## Fermi velocity, degree of spin polarisation near the Fermi level, density of states near the Fermi level and maximum atomic spin moment of crystals that contain iron

For 7 crystals that contain iron, the Fermi velocity, degree of spin polarisation near the Fermi level, density of states near the Fermi level and maximum atomic spin moment were calculated with PBE+rVV10L in VASP 6.6.1, and the table gathers the results. These calculations start from structures that had already been relaxed with PBE.

```
crystal           mean Fermi velocity (×10⁵ m/s)  degree of spin polarisation (%)  DOS within 0.2 eV of the Fermi level (states/eV per atom)  max. spin moment of an atom (μB)
MnFePt (Imm2)                               3.55                             24.0                                                       0.78                              3.41
FePdPt (Imm2)                               4.11                             37.4                                                       0.72                              3.10
FeNiPt (Imm2)                               3.41                             48.3                                                       0.83                              2.91
FeCoPt (Imm2)                               2.69                             69.6                                                       1.13                              2.81
FeCo (CsCl type)                            3.89                             56.6                                                       0.71                              2.79
FeCo (R-3m)                                 2.87                             66.6                                                       1.09                              2.52
AlFe (CsCl type)                            3.04                             76.4                                                       1.12                              0.74
```

At the top stands FeCoPt, whose density of states near the Fermi level of 1.13 states/eV per atom is the highest in the table. At the other end lies FeCo (CsCl type), at 0.71 states/eV per atom. A higher density of states near the Fermi level generally goes with a lower Fermi velocity here, although individual crystals may not follow it. FePdPt and FeCo (CsCl type) do not fit the pattern. The density of states near the Fermi level of FePdPt, 0.72 states/eV per atom, is higher than that of FeCo (CsCl type), 0.71 states/eV per atom, but its Fermi velocity is higher: 4.11 ×10⁵ m/s versus 3.89 ×10⁵ m/s.